## Table of band gap and effective electron mass for crystals that contain oxygen

The table lists the band gap and effective electron mass of 8 crystals that contain oxygen, calculated with PBEsol in FLEUR. Structural relaxation had been carried out separately, with PBE.

| crystal | band gap (eV) | electron mass (mₑ) |
|---|---|---|
| AlInCdO4 (R3m) | 0.86 | 0.201 |
| SiGeSn2O8 (Immm) | 1.06 | 0.204 |
| MgZnO2 (R-3m) | 2.34 | 0.256 |
| Na2ZnO2 (Ibam) | 1.35 | 0.287 |
| TiO2 (I4_1/amd) | 2.07 | 0.584 |
| Li2NbBiO6 (R-3) | 1.26 | 0.742 |
| LaLuO3 (I4/mcm) | 2.27 | 0.938 |
| Gd2O3 (P-3m1) | 2.88 | 3.075 |

- The effective electron mass and the band gap tend to increase together across the table.
- The tendency does not hold for Li2NbBiO6 and MgZnO2: the effective electron mass of Li2NbBiO6 is larger (0.742 mₑ against 0.256 mₑ), but its band gap, 1.26 eV, is smaller than that of MgZnO2, 2.34 eV.
- The band gap ranges from 0.86 eV for AlInCdO4 to 2.88 eV for Gd2O3.